## Mean nearest-neighbour distance, density of states near the Fermi level and surface energy for films with (001) faces that contain boron

The table below lists the mean nearest-neighbour distance, density of states near the Fermi level and surface energy of 11 films with (001) faces that contain boron, calculated at the PBE level with GPAW 26.7.0.

<table>
<tr><th>crystal</th><th>crystal structure</th><th>film</th><th>mean nearest-neighbour distance (Å)</th><th>DOS within 0.2 eV of the Fermi level (states/eV per atom)</th><th>surface energy (J/m²)</th></tr>
<tr><td>Fe2MoB4(001)</td><td>Immm</td><td>12.6 Å</td><td>1.949</td><td>0.50</td><td>2.3</td></tr>
<tr><td>CoB(001)</td><td>Pnma</td><td>3.9 Å</td><td>1.865</td><td>1.25</td><td>3.0</td></tr>
<tr><td>VB(001)</td><td>Cmcm</td><td>7.4 Å</td><td>1.972</td><td>0.43</td><td>3.9</td></tr>
<tr><td>MnB(001)</td><td>Pnma</td><td>8.2 Å</td><td>1.938</td><td>0.65</td><td>3.2</td></tr>
<tr><td>NiB(001)</td><td>Cmcm</td><td>4.5 Å</td><td>1.932</td><td>0.35</td><td>2.5</td></tr>
<tr><td>ScBN2(001)</td><td>C2/m</td><td>9.9 Å</td><td>1.657</td><td>0.13</td><td>0.5</td></tr>
<tr><td>TaB(001)</td><td>rock salt</td><td>13.8 Å</td><td>2.261</td><td>0.18</td><td>2.2</td></tr>
<tr><td>LaB12(001)</td><td>Fm-3m</td><td>7.6 Å</td><td>1.761</td><td>0.42</td><td>3.3</td></tr>
<tr><td>FeB(001)</td><td>Pnma</td><td>6.0 Å</td><td>1.901</td><td>0.63</td><td>2.7</td></tr>
<tr><td>Co2MoB4(001)</td><td>Immm</td><td>18.6 Å</td><td>1.937</td><td>0.36</td><td>2.3</td></tr>
<tr><td>WB(001)</td><td>Cmcm</td><td>6.2 Å</td><td>2.058</td><td>0.62</td><td>3.4</td></tr>
</table>

Of the crystals listed, TaB(001) has the largest mean nearest-neighbour distance (2.261 Å) and ScBN2(001) the smallest (1.657 Å). The surface energy shows no clear dependence on the mean nearest-neighbour distance in these results. The mean nearest-neighbour distance hardly differs between Fe2MoB4(001) and VB(001) (1.949 Å, 1.972 Å), whereas the surface energy does (2.3 J/m², 3.9 J/m²).